For this screening we calculated the maximum zone-centre phonon frequency without LO shift, minimum optical phonon frequency and mean nearest-neighbour distance of 13 crystals of two elements using PBEsol as implemented in SIESTA 5.4.2, and the results are collected in the table. The mean atomic mass in the table is not a calculated result but follows directly from each formula.

\begin{tabular}{lrrrrr}
\hline
crystal & structure & max. phonon at Γ, no LO shift (cm⁻¹) & mean atomic mass (u) & min. optical phonon at Γ (cm⁻¹) & mean nearest-neighbour distance (Å) \\
\hline
LuB2 & P6/mmm & 730.80 & 65.5 & 366.5 & 2.1053 \\
MoSi2 & P6\_222 & 424.16 & 50.7 & 192.9 & 2.5551 \\
SiC & Pnnm & 965.80 & 20.0 & 192.7 & 1.7530 \\
CaGe2 & CdI2 type & 236.87 & 61.8 & 157.3 & 2.7039 \\
NaZn3 & Cu3Au type & 279.89 & 54.8 & 124.0 & 2.8568 \\
WAs2 & C2/m & 303.07 & 111.2 & 115.4 & 2.5584 \\
NbGa3 & I4/mmm & 255.02 & 75.5 & 101.7 & 2.6775 \\
Cu3Rh & Cmmm & 288.80 & 73.4 & 95.3 & 2.5567 \\
Si3Ge & R3m & 499.11 & 39.2 & 90.0 & 2.3723 \\
NaAu & Fd-3m & 224.72 & 110.0 & 85.2 & 2.9374 \\
Ag3Sn & Pmmn & 173.99 & 110.6 & 65.7 & 2.9238 \\
FeF2 & rutile & 477.00 & 31.3 & 52.5 & 1.9793 \\
InSe & I4/mcm & 230.09 & 96.9 & -49.0 & 2.8307 \\
\hline
\end{tabular}

Crystals with a higher maximum zone-centre phonon frequency without LO shift mostly have a smaller mean nearest-neighbour distance, though the trend is not strict. Not every crystal fits, though. NaZn3 has a maximum zone-centre phonon frequency without LO shift of 279.89 cm⁻¹ against 236.87 cm⁻¹ for CaGe2, but its mean nearest-neighbour distance, at 2.8568 Å, is larger than the 2.7039 Å of CaGe2. The mean nearest-neighbour distance spans from 1.7530 Å for SiC up to 2.9374 Å for NaAu. If a phonon frequency in this table is negative, read it as imaginary. In that case the structure is not stable as it stands.